Computed density and volume per atom across crystals that contain calcium

Calculations with PET-OMat-S, carried out in UPET, give the density and volume per atom of the 13 crystals that contain calcium listed below. The mean atomic mass follows from the chemical formula alone and is not a result of the calculations.

```
crystal                mean atomic mass (u)  density (g/cm³)  volume per atom (Å³)
BaCa4 (I4/m)                           59.5              2.1                46.008
CaMgHN (I4_1md)                        19.8              2.4                13.609
CaGeN2 (R-3m)                          35.2              3.2                18.096
SrCa3O4 (Pm-3m)                        34.0              3.7                15.129
CaMnO2 (C2/m)                          31.8              4.2                12.679
CaZn2O3 (P3m1)                         36.5              4.3                14.128
CaZn2 (Imma)                           56.9              4.4                21.333
CaCo2O4 (spinel)                       31.7              4.8                10.958
CaTi4Cu3O12 (Im-3)                     30.7              4.9                10.361
CaAgAs (P6_3/mmc)                      74.3              5.4                22.865
BaCaLuAsO6 (P4_2/mmc)                  52.3              6.6                13.117
Ca2HfPbO6 (I4/m)                       56.2              6.8                13.806
Ca3LaPb8 (P-4m2)                      159.7              7.6                34.688
```

Of all the entries, BaCa4 reaches the largest volume per atom and CaTi4Cu3O12 the smallest volume per atom, at 46.008 Å³ and 10.361 Å³ respectively. A tendency can be seen for the volume per atom to be larger in crystals whose mean atomic mass is higher. Compared with SrCa3O4, BaCaLuAsO6 has the higher mean atomic mass (52.3 u against 34.0 u). Even so, its volume per atom is smaller: 13.117 Å³ against 15.129 Å³. A mean volume per atom of 12.883 Å³ is found for the 7 crystals that contain oxygen, compared with 26.100 Å³ for the others.